# Crystals that contain lead: minimum optical phonon frequency, bulk modulus and density of states near the Fermi level

Below you will find 9 crystals that contain lead, each with its minimum optical phonon frequency, bulk modulus and density of states near the Fermi level as calculated in Quantum ESPRESSO with PBEsol.

| crystal | structure | min. optical phonon at Γ (cm⁻¹) | bulk modulus (GPa) | DOS within 0.2 eV of the Fermi level (states/eV per atom) |
|---|---|---|---|---|
| Pt3Pb | Cu3Au type | 85.50 | 207 | 0.3 |
| YPd2Pb | Heusler | 66.64 | 112 | 0.5 |
| YAuPb | half-Heusler | 114.93 | 81 | 0.1 |
| LaPb3 | Cu3Au type | 58.31 | 55 | 0.7 |
| SiPb2 | fluorite | 76.09 | 47 | 0.4 |
| NaPb3 | Cu3Au type | 52.41 | 39 | 0.5 |
| Na2CdPb | F-43m | 82.14 | 28 | 0.2 |
| BaPb | Cmcm | 40.78 | 28 | 0.4 |
| Li3Pb | Fm-3m | 199.27 | 27 | 0.3 |

Li3Pb has the highest minimum optical phonon frequency in the table, at 199.27 cm⁻¹. The lowest minimum optical phonon frequency belongs to BaPb, at 40.78 cm⁻¹. The minimum optical phonon frequency and the density of states near the Fermi level mostly move in opposite directions here, with a higher minimum optical phonon frequency usually meaning a lower density of states near the Fermi level. An example that does not fit is YPd2Pb, whose minimum optical phonon frequency of 66.64 cm⁻¹ is higher than the 40.78 cm⁻¹ of BaPb, while its density of states near the Fermi level, at 0.5 states/eV per atom, is higher than the 0.4 states/eV per atom of BaPb.